### Calculated ionisation energy, electron affinity and minimum direct gap of films with (001) faces

The following table contains the ionisation energy, electron affinity and minimum direct gap of 11 films with (001) faces. None of the values are measured. They were obtained from calculations with HSE06@PBE in GPAW 26.7.0. Before these calculations, the structures had been relaxed with r2SCAN.

| crystal | crystal structure | film | ionisation energy (eV) | electron affinity (eV) | minimum direct gap (eV) |
|---|---|---|---|---|---|
| ZnF2(001) | rutile | 7.8 Å | 9.474 | 3.49 | 6.149 |
| ZrGeO4(001) | I4_1/a | 5.3 Å | 8.674 | 3.10 | 5.712 |
| Si3Sn(001) | Cmcm | 6.0 Å, H-capped | 5.141 | 3.07 | 2.075 |
| Li9Bi2Sb(001) | Immm | 14.0 Å | 4.113 | 2.83 | 1.329 |
| YN(001) | rock salt | 17.2 Å | 3.946 | 2.63 | 1.316 |
| KHgSe(001) | C2/m | 7.2 Å | 3.708 | 2.20 | 1.727 |
| PbF2(001) | Pnma | 3.8 Å | 7.643 | 1.89 | 5.909 |
| Li4PH(001) | I4_1/a | 15.1 Å | 3.855 | 1.80 | 2.242 |
| MgF2(001) | rutile | 6.0 Å | 10.083 | 1.65 | 8.435 |
| LiBr(001) | rock salt | 13.8 Å | 7.400 | 1.41 | 6.013 |
| CsI(001) | – | 12 Å, Cs at the surface | 6.093 | 1.31 | 4.779 |

The largest minimum direct gap in the table belongs to MgF2(001) (8.435 eV), while YN(001) has the smallest (1.316 eV). Crystals with a larger minimum direct gap tend to have a higher ionisation energy as well, although the relation is not strict.

Not every pair follows this rule. With 1.727 eV against 1.316 eV, KHgSe(001) has a larger minimum direct gap than YN(001), but its ionisation energy is lower: 3.708 eV compared with 3.946 eV. The 3 crystals that contain fluorine have a mean minimum direct gap of 6.831 eV, compared with 3.149 eV for the others.